Results for the net spin moments per atom of crystals that contain cobalt

For 11 crystals that contain cobalt, the net spin moments per atom were computed at the RPBE level with VASP. The values are given in the table. The geometries were taken from an earlier relaxation with PBEsol. The column for mean atomic mass followed from the composition alone and did not depend on the calculations.

| crystal | net moment per atom (μB) | mean atomic mass (u) |
|---|---|---|
| InFeCo2 (Heusler) | 1.27 | 72.13 |
| YCoNi (Imma) | 0.29 | 68.84 |
| AlInCoNi (I4/mmm) | 0.17 | 64.86 |
| MnCoGe2 (P6/mmm) | 0.45 | 64.78 |
| Li4In2CoAu (R3m) | 0.07 | 64.16 |
| ZnCo3NiCu3 (P-6m2) | 0.62 | 61.44 |
| CoCuRh4O8 (F-43m) | 0.24 | 47.29 |
| FeCo2NiB2 (Cm) | 0.65 | 42.34 |
| RbCoF3 (cubic perovskite) | 0.00 | 40.28 |
| Mg2Co (P6_222) | 0.34 | 35.85 |
| Fe2CoO4 (spinel) | 0.71 | 33.52 |

The calculations placed InFeCo2 at the top of the range in net spin moment per atom, with 1.27 μB, and RbCoF3 at the bottom, with 0.00 μB. Within this set of crystals, the net spin moment per atom showed no clear dependence on the mean atomic mass. Averaged over the 3 crystals that contain iron, the net spin moment per atom was 0.88 μB. The remaining crystals averaged 0.27 μB.